Calculated distance to the site's neighbours and substitution energy for 9 antimony-doped crystals follow. Method: PET-OMat-S, program: UPET.

\begin{tabular}{lrrrr}
\hline
crystal & crystal structure & defect & mean distance to neighbours (Å) & substitution energy (eV) \\
\hline
CaMg2Bi2 & P-3m1 & Sb-doped, cell of 30 atoms & 3.080 & -0.5 \\
SiGeN2O & P2\_1 & Sb-doped, cell of 30 atoms & 2.049 & 3.0 \\
ZnTe & zinc blende & Sb-doped, cell of 32 atoms & 2.590 & 1.2 \\
TaNbN2 & Cm & Sb-doped, cell of 24 atoms & 2.430 & 5.3 \\
Sn3Te2Se & P-3m1 & Sb-doped, −0.75\% biaxial strain in the (0001) plane, cell of 24 atoms & 3.062 & 1.0 \\
GaN & wurtzite & Sb-doped, cell of 36 atoms & 2.206 & 4.2 \\
GeSn3O8 & P2 & Sb-doped, cell of 24 atoms & 2.034 & 1.3 \\
Hf2Ta3NbN6 & P-6m2 & Sb-doped, cell of 48 atoms & 2.361 & 5.8 \\
PdSi & Pnma & Sb-doped, cell of 32 atoms & 2.744 & 0.9 \\
\hline
\end{tabular}

Distance to the site's neighbours and substitution energy tend to move in opposite directions: where distance to the site's neighbours is larger, substitution energy is usually lower. An exception: Sb-doped TaNbN2 has a larger distance to the site's neighbours than Sb-doped GeSn3O8 (2.430 Å, 2.034 Å), while its substitution energy of 5.3 eV is higher than the 1.3 eV of Sb-doped GeSn3O8. For the 4 crystals that contain nitrogen, the mean distance to the site's neighbours comes to 2.261 Å. The other crystals give 2.702 Å.

Neutral defects only. Each energy assumes atoms are exchanged with the pure elements.